**Computed outward shift of the neighbours and defect formation energy of selected point defects in crystals that contain silicon**

The following table summarises the outward shift of the neighbours and defect formation energy of 17 point defects in crystals that contain silicon, each calculated with PBE as implemented in Quantum ESPRESSO.

```
crystal    crystal structure                                                                 defect  mean outward shift of neighbours (Å)  defect formation energy (eV)
Si3Ge4Sn                 R3m                             Ge vacancy (site 6 of 8), cell of 47 atoms                                −0.630                           2.4
MoSi2C3                 P3m1             Si-on-C antisite (next to 3 Mo and 1 Si), cell of 24 atoms                                 0.336                           1.6
TiPtSi                 I-4m2  Si vacancy, −0.8% biaxial strain in the (001) plane, cell of 23 atoms                                 0.062                           3.8
Si2GeN4               P2_1/m                              N vacancy (site 4 of 4), cell of 27 atoms                                −0.064                           3.2
Si7Ge2Sn                 R3m                             Si vacancy (site 7 of 7), cell of 29 atoms                                −0.288                           2.5
SiO2                      C2                              O vacancy (site 7 of 8), cell of 23 atoms                                −0.209                           1.4
SiC                     P3m1                              C vacancy (site 5 of 5), cell of 39 atoms                                 0.031                           3.5
ScVSi2                Pmn2_1        V-on-Si antisite (next to 4 Sc, 2 Si and 3 V), cell of 32 atoms                                 0.016                           2.0
Ge2SiN4               P2_1/m                      Si-on-Ge antisite (site 1 of 2), cell of 28 atoms                                −0.080                          −2.4
ScNi2Si2              I4/mmm                                    Ni-on-Si antisite, cell of 25 atoms                                −0.002                           1.5
Zr2SiGeO8                I-4                             O vacancy (next to 1 Ge), cell of 23 atoms                                −0.363                           3.7
Ti2SiGe                 Pmmm                      Si-on-Ti antisite (site 2 of 2), cell of 32 atoms                                 0.013                           1.6
SiGe3O8                   C2                              O vacancy (site 4 of 4), cell of 23 atoms                                −0.284                           2.9
Si4GeC3                P-43m                                    Si-on-Ge antisite, cell of 32 atoms                                −0.024                          −0.4
Si5C                    C2/m                             Si vacancy (site 4 of 5), cell of 23 atoms                                −0.490                           2.2
W3MoSi8                 Pmmm                              W vacancy (site 1 of 2), cell of 23 atoms                                −0.060                           3.2
Nb3Si                  Pm-3n                                           Nb vacancy, cell of 31 atoms                                 0.004                           2.0
```

Of all entries, the Si-on-C antisite in MoSi2C3 shows the largest outward shift of the neighbours, at 0.336 Å, while the Ge vacancy in Si3Ge4Sn shows the smallest outward shift of the neighbours, at −0.630 Å. No clear trend links the outward shift of the neighbours to the defect formation energy in this table. The defects are neutral, and their energies refer to atoms exchanged with the pure elements.